Calculated maximum zone-centre phonon frequency without LO shift and estimated Vickers hardness of crystals that contain gallium

Here we turn to 11 crystals that contain gallium, whose maximum zone-centre phonon frequency without LO shift and estimated Vickers hardness were calculated with PET-MAD-S 1.6. All calculations were made in UPET 0.3.1, and the table below sets out the results.

```
crystal     structure  max. phonon at Γ, no LO shift (cm⁻¹)  estimated Vickers hardness (GPa)
GaBN2            P3m1                               1069.70                              19.7
Al2Ga3InN6         Cm                                767.42                              15.6
Ga3AsPN          P3m1                                587.23                               7.4
Al4GaAs2P3       Imm2                                440.72                               6.7
AlGaSbP            Cm                                387.68                               5.6
Al3Ga3Sb5P       P3m1                                375.20                               4.8
Ga5SbAsP3         R3m                                372.38                               6.4
AlGa3SbAs3       Pmm2                                369.24                               5.8
Ga3SbAsP           Cm                                344.66                               5.9
GaIn2SbAs2      I-4m2                                236.26                               4.1
GaIn4As5          I-4                                232.55                               4.2
```

On the whole, the estimated Vickers hardness is higher where the maximum zone-centre phonon frequency without LO shift is higher. This is a tendency, not a strict law. One departure from the rule is found in Al3Ga3Sb5P, whose maximum zone-centre phonon frequency without LO shift of 375.20 cm⁻¹ is higher than the 344.66 cm⁻¹ of Ga3SbAsP, while its estimated Vickers hardness of 4.8 GPa is lower than the 5.9 GPa of Ga3SbAsP.

The maximum zone-centre phonon frequency without LO shift spans a range from 232.55 cm⁻¹ for GaIn4As5 up to 1069.70 cm⁻¹ for GaBN2. Among the 3 crystals that contain nitrogen, the mean maximum zone-centre phonon frequency without LO shift is 808.12 cm⁻¹. The remaining crystals have a mean of 344.84 cm⁻¹.